**Crystals of four elements, computed density and mean nearest-neighbour distance**

The table below lists the density and mean nearest-neighbour distance of 17 crystals of four elements, calculated with SevenNet-0 in SevenNet. The mean atomic mass is derived from the formula alone and does not come from the calculations.

| crystal | density (g/cm³) | mean nearest-neighbour distance (Å) | mean atomic mass (u) |
|---|---|---|---|
| Pd4PtRuSi3 (Pm) | 10.26 | 2.444 | 90 |
| Mg4TeSeS2 (R3m) | 2.86 | 2.536 | 46 |
| Ca3Ag3AsP2 (P-6) | 5.17 | 2.782 | 65 |
| TiRuPb2O6 (Fm-3m) | 8.69 | 2.149 | 66 |
| ZrHf2TiO8 (Pmm2) | 7.79 | 2.039 | 52 |
| Ta3Nb3As2P4 (Imm2) | 9.03 | 2.534 | 91 |
| HfTiGe2O6 (P4/mmm) | 6.09 | 2.110 | 47 |
| Sr2NbSbO6 (P4/mmm) | 5.52 | 2.221 | 49 |
| Sc3NiBC3 (Cm) | 4.30 | 1.884 | 30 |
| Ca2TiSbO6 (P4/mmm) | 4.41 | 2.121 | 35 |
| Ni2PtRuSi4 (Pm) | 8.15 | 2.382 | 66 |
| ErAlP2O8 (I-4m2) | 4.95 | 1.660 | 32 |
| Mg2ZnNiO4 (Pm) | 4.03 | 1.987 | 30 |
| Zn3Cd3Te4Se2 (P3m1) | 5.41 | 2.657 | 100 |
| Al2In2As3N (Pm) | 5.02 | 2.262 | 65 |
| Ba3HfTi2O9 (Pmm2) | 6.57 | 2.135 | 55 |
| Al3CuAs2Se2 (P-4m2) | 4.11 | 2.454 | 57 |

Of the crystals in the table, Pd4PtRuSi3 has the highest density (10.26 g/cm³) and Mg4TeSeS2 the lowest (2.86 g/cm³). In most cases, a crystal with a higher mean atomic mass also has a higher density. Zn3Cd3Te4Se2 and ZrHf2TiO8 run against this tendency. Zn3Cd3Te4Se2 has the higher mean atomic mass of the two (100 u against 52 u), yet its density is lower (5.41 g/cm³ against 7.79 g/cm³). The lower density of Zn3Cd3Te4Se2 despite its heavier atoms is explained by its volume per atom, which is 30.722 Å³, compared with 11.090 Å³ for ZrHf2TiO8. A similar mean atomic mass does not imply a similar density: Ca3Ag3AsP2 (65 u) and Ni2PtRuSi4 (66 u) have values of the density of 5.17 g/cm³ and 8.15 g/cm³.